### Elastic constant C12, elastic constant C13 and mean nearest-neighbour distance in crystals of space group P6_3/mmc, computed values

Calculated values only: elastic constant C12, elastic constant C13 and mean nearest-neighbour distance of 7 crystals of space group P6_3/mmc, obtained with UPET at the PET-OMat-S level. The mean atomic mass is not a calculated result. It follows directly from the formula.

| crystal | C12 (GPa) | C13 (GPa) | mean atomic mass (u) | mean nearest-neighbour distance (Å) |
|---|---|---|---|---|
| NaNbO2 | 77.38 | 23.7 | 37 | 2.230 |
| NaNbS2 | 59.84 | 38.0 | 45 | 2.596 |
| NaNbSe2 | 54.27 | 29.8 | 68 | 2.723 |
| Ni3Pd | 150.77 | 126.0 | 71 | 2.515 |
| NiRuGe | 1574.31 | 107.1 | 77 | 2.481 |
| Li2InPb | 48.46 | -0.5 | 84 | 2.939 |
| HfCu3 | 122.78 | 101.9 | 92 | 2.645 |

At 126.0 GPa, the elastic constant C13 of Ni3Pd is the highest in the set, while Li2InPb sits at the bottom with -0.5 GPa. Broadly, where the elastic constant C13 is higher, the elastic constant C12 is higher too. Compare NaNbS2 with NaNbO2. The elastic constant C13 of NaNbS2 is 38.0 GPa, that of NaNbO2 23.7 GPa, and yet the elastic constant C12 of NaNbS2 (59.84 GPa) is lower than that of NaNbO2 (77.38 GPa). Splitting the table, the 3 crystals that contain niobium give a mean elastic constant C13 of 30.5 GPa, and the remaining ones 83.6 GPa.